## Computed Grüneisen parameter and Young's modulus of crystals that contain oxygen

The table lists the Grüneisen parameter and Young's modulus of 9 crystals that contain oxygen, which we calculate with PET-OMAD-S in UPET 0.3.1.

| crystal | structure | Grüneisen parameter at 300 K | Young's modulus (GPa) |
|---|---|---|---|
| AlCuO2 | P6_3/mmc | 1.145 | 201 |
| BeSO4 | I-4 | 0.318 | 79 |
| MgZnO2 | P4/mmm | 2.089 | 252 |
| HgAs2O6 | P-31m | 1.003 | 115 |
| CaTiO3 | R-3 | 1.175 | 162 |
| MgCO3 | R-3c | 1.135 | 178 |
| Si2As2O | Cmc2_1 | 0.130 | 75 |
| YScTa2O8 | P2 | 0.404 | 123 |
| GaAuO2 | P6_3/mmc | 1.397 | 163 |

Sorting by Young's modulus, we find that the Grüneisen parameter mostly rises along with it. A case that does not fit is the comparison of AlCuO2 (Young's modulus 201 GPa, Grüneisen parameter 1.145) with GaAuO2 (Young's modulus 163 GPa, Grüneisen parameter 1.397), where the higher Young's modulus is accompanied by a smaller Grüneisen parameter.